Calculated density of states near the Fermi level, density and mean nearest-neighbour distance of crystals of space group Amm2

The table below lists the density of states near the Fermi level, density and mean nearest-neighbour distance of 11 crystals of space group Amm2. All values were calculated with PBEsol in Quantum ESPRESSO 7.5.

| crystal | DOS within 0.2 eV of the Fermi level (states/eV per atom) | density (g/cm³) | mean nearest-neighbour distance (Å) |
|---|---|---|---|
| Y3Sc3FeSb2 | 1.020 | 5.522 | 2.8493 |
| TaWMo | 0.460 | 15.860 | 2.7382 |
| VMoSi3Ge | 0.357 | 6.310 | 2.5853 |
| VSi | 0.550 | 5.121 | 2.5092 |
| Zn3GaNi3Sb | 0.414 | 8.704 | 2.5043 |
| PdPt5SiGe2 | 0.219 | 15.674 | 2.4837 |
| Pd3PtRu2Si3 | 0.546 | 10.617 | 2.4062 |
| TaNb2N3 | 0.088 | 10.634 | 2.2085 |
| SrFeCuO3 | 0.332 | 5.434 | 2.0097 |
| GePbH8 | 0.151 | 4.946 | 1.1062 |
| VPbH8 | 0.316 | 5.300 | 1.0838 |

There is a tendency here: a larger mean nearest-neighbour distance usually goes along with a higher density of states near the Fermi level. Here is one case that does not fit: the mean nearest-neighbour distance is 2.5853 Å for VMoSi3Ge and 2.4062 Å for Pd3PtRu2Si3, while the density of states near the Fermi level is 0.357 states/eV per atom for VMoSi3Ge and 0.546 states/eV per atom for Pd3PtRu2Si3, so VMoSi3Ge has the lower density of states near the Fermi level of the two. The mean nearest-neighbour distance runs from 1.0838 Å for VPbH8 up to 2.8493 Å for Y3Sc3FeSb2.